For 9 point defects in crystals that contain oxygen, the maximum gap near the Fermi level and distance to the site's neighbours were calculated with PBE+D3(BJ), using Quantum ESPRESSO 7.5. The results are collected in the following table.

| crystal | crystal structure | defect | max. gap near the Fermi level (eV) | mean distance to neighbours (Å) |
|---|---|---|---|---|
| ZnSn7O8 | Pmm2 | 6.25% N | 0.4 | 2.1967 |
| Sr4Sb2O | I4/mmm | 25% Bi | 0.3 | 2.6087 |
| HgO | Pnma | Cl-doped, cell of 32 atoms | 0.9 | 2.4612 |
| Sb2O5 | Cmcm | F-doped, cell of 42 atoms | 0.4 | 2.3183 |
| SnO | Pmn2_1 | 6.25% Bi | 1.1 | 2.1968 |
| ZnSn3O4 | I4mm | 8.33% Sb | 1.1 | 2.1258 |
| Mg3Zn2CdO6 | P3m1 | 16.7% N | 0.5 | 2.1355 |
| CdH2O2 | P-3m1 | Bi-doped, cell of 45 atoms | 1.8 | 2.3914 |
| SeO2 | Pmc2_1 | P-doped, cell of 24 atoms | 0.9 | 2.2947 |

Across these crystals, the distance to the site's neighbours did not follow the maximum gap near the Fermi level in any recognisable way. Crystals that contain zinc, of which there were 3, had a mean distance to the site's neighbours of 2.1527 Å, compared with 2.3785 Å for all others.